The substitution energy, distance to the site's neighbours and change in volume per atom of 8 cadmium-doped crystals were obtained from PBE calculations performed with VASP and are collected in the table.

| crystal | crystal structure | defect | substitution energy (eV) | mean distance to neighbours (Å) | change in volume (%) |
|---|---|---|---|---|---|
| In3AsP2 | P3m1 | Cd-doped, cell of 24 atoms | 0.78 | 2.62 | -0.61 |
| GaInSb2 | R3m | Cd-doped, cell of 28 atoms | 0.40 | 2.80 | -0.54 |
| Al2InP3 | Cmc2_1 | Cd-doped, cell of 36 atoms | 1.09 | 2.58 | -0.09 |
| In2AsP | R3m | Cd-doped, +3% biaxial strain in the (0001) plane, cell of 28 atoms | 0.92 | 2.67 | 0.18 |
| Ta2Ag2Te3S3 | Amm2 | Cd-doped, cell of 30 atoms | -0.02 | 2.67 | 0.81 |
| MgB2 | P6/mmm | Cd-doped, cell of 24 atoms | 2.07 | 2.56 | 2.06 |
| NaLi7O4 | P-43m | Cd-doped, cell of 48 atoms | 3.15 | 2.43 | 2.99 |
| ScAl2InO6 | R3 | Cd-doped, cell of 40 atoms | 7.12 | 2.24 | 4.90 |

Among the crystals listed, the change in volume per atom is largest for Cd-doped ScAl2InO6, at 4.90 %, and smallest for Cd-doped In3AsP2, at -0.61 %. The change in volume per atom and the distance to the site's neighbours are found to change in opposite directions in most cases. Not every pair fits. For Cd-doped Ta2Ag2Te3S3 the change in volume per atom is 0.81 % and the distance to the site's neighbours is 2.67 Å. For Cd-doped Al2InP3 they are -0.09 % and 2.58 Å. The distance to the site's neighbours of Cd-doped Ta2Ag2Te3S3 is larger, although its change in volume per atom is larger. For the 3 entries that contain phosphorus, the change in volume per atom averages -0.17 %. The remaining entries average 2.04 %. The defects are treated as neutral, and their energies refer to atoms exchanged with the pure elements.